**Volume per atom and density across crystals of space group P4/mmm that contain carbon**

Here are calculated volume per atom and density for 13 crystals of space group P4/mmm that contain carbon. The calculations were done with PBE in VASP. Mean atomic masses are not from the calculations but from the formulas.

```
crystal,volume per atom (Å³),density (g/cm³),mean atomic mass (u)
Hf2C,21.0,9.7,123.0
ErInC,18.7,8.7,98.0
HfMoC2,11.4,10.9,74.6
TbCu2C,15.3,8.1,74.5
Hf2BeCN2,10.9,10.3,67.7
SbC,15.5,7.2,66.9
Zr2C,16.7,6.4,64.8
Na4TeC,26.5,2.4,38.6
Al2RuCN2,10.0,5.4,32.5
Si5C,12.7,3.3,25.4
Si4C,17.4,2.4,24.9
TiC3,16.7,2.1,21.0
Mg2C3,16.1,1.7,16.9
```

Density ranges from 1.7 g/cm³ for Mg2C3 up to 10.9 g/cm³ for HfMoC2. Where the mean atomic mass is higher, the density is usually higher too. Hf2C does not fit the trend. Compared with HfMoC2, its mean atomic mass is higher (123.0 u against 74.6 u), while its density is lower (9.7 g/cm³ against 10.9 g/cm³). Volume per atom: 21.0 Å³ for Hf2C, 11.4 Å³ for HfMoC2. This is why Hf2C ends up less dense despite its heavier atoms. Density is mass per atom divided by volume per atom, and the volume ratio wins.